### Ionisation energy, electron affinity and minimum direct gap of films with (100) faces that contain oxygen

For 13 films with (100) faces that contain oxygen, ionisation energy, electron affinity and minimum direct gap were calculated with SCAN using VASP and are tabulated below. The structures used here were relaxed with PBE in advance.

| crystal | crystal structure | film | ionisation energy (eV) | electron affinity (eV) | minimum direct gap (eV) |
|---|---|---|---|---|---|
| GeSnO4(100) | Pmn2_1 | 9.3 Å | 7.02 | 6.29 | 0.7 |
| TiSnO4(100) | Cmmm | 10.0 Å | 7.85 | 6.52 | 1.4 |
| VAlO4(100) | I-4m2 | 7.4 Å | 8.35 | 6.81 | 1.7 |
| GeO2(100) | rutile | 20.1 Å | 8.72 | 6.70 | 2.0 |
| SnSiO4(100) | P-42_1m | 9.1 Å | 7.77 | 5.48 | 2.3 |
| Ga3InO6(100) | – | 12 Å, In at the surface | 7.06 | 4.60 | 2.5 |
| AlGa3O6(100) | – | 12 Å, Al at the surface | 7.10 | 4.21 | 2.9 |
| SrHfO3(100) | I4/mcm | 5.8 Å | 5.56 | 1.51 | 4.2 |
| ZrO2(100) | P4_2/mnm | 9.8 Å | 7.94 | 3.56 | 4.4 |
| HfO2(100) | P4_2/mnm | 12.1 Å | 8.11 | 3.79 | 4.4 |
| ZrHfO4(100) | I-4m2 | 8.1 Å | 7.06 | 2.66 | 4.8 |
| Al2O3(100) | C2/m | 17.4 Å | 7.21 | 2.26 | 5.2 |
| SiO2(100) | rutile | 16.9 Å | 9.02 | 3.75 | 5.3 |

In most cases a crystal with a larger minimum direct gap has a smaller electron affinity. SiO2(100) is an exception: its minimum direct gap is larger than that of SrHfO3(100) (5.3 eV against 4.2 eV), yet its electron affinity is larger (3.75 eV against 1.51 eV). The mean electron affinity is 2.65 eV among the 3 crystals that contain hafnium and 5.02 eV among the others. Of all entries, VAlO4(100) has the largest electron affinity and SrHfO3(100) the smallest electron affinity, at 6.81 eV and 1.51 eV.